This table collects the calculated longitudinal speed of sound, effective electron mass and shear modulus of 9 crystals of space group Imm2. GPAW serves for all calculations, which use PBEsol. Calculations of this kind leave open whether each of these crystals can be synthesised. Some of them exist only as computed structures.

```
crystal	longitudinal speed of sound (km/s)	electron mass (mₑ)	shear modulus (GPa)
AlIn2As2P	4.8	0.050	32.0
ZnCd2Te3	3.4	0.063	17.2
Mg3TeSeS	4.5	0.214	13.9
SiGeSn2O8	7.5	0.236	99.2
SiGe2SnO8	8.2	0.249	124.0
Al3SbAs2	5.4	0.322	35.3
Al2InAsP2	5.8	0.331	38.0
AlB2As3	6.8	0.332	77.0
CsTlP2S6	2.1	0.740	4.8
```

The shear modulus ranges from 4.8 GPa for CsTlP2S6 to 124.0 GPa for SiGe2SnO8. The longitudinal speed of sound and the shear modulus follow a common trend: where the longitudinal speed of sound is higher, the shear modulus is usually higher too. The trend does not hold for Mg3TeSeS and ZnCd2Te3. Although the longitudinal speed of sound of Mg3TeSeS is higher (4.5 km/s against 3.4 km/s), its shear modulus is lower (13.9 GPa against 17.2 GPa). Averaged over the 3 crystals that contain phosphorus, the shear modulus is 24.9 GPa. The other crystals give a mean of 61.1 GPa.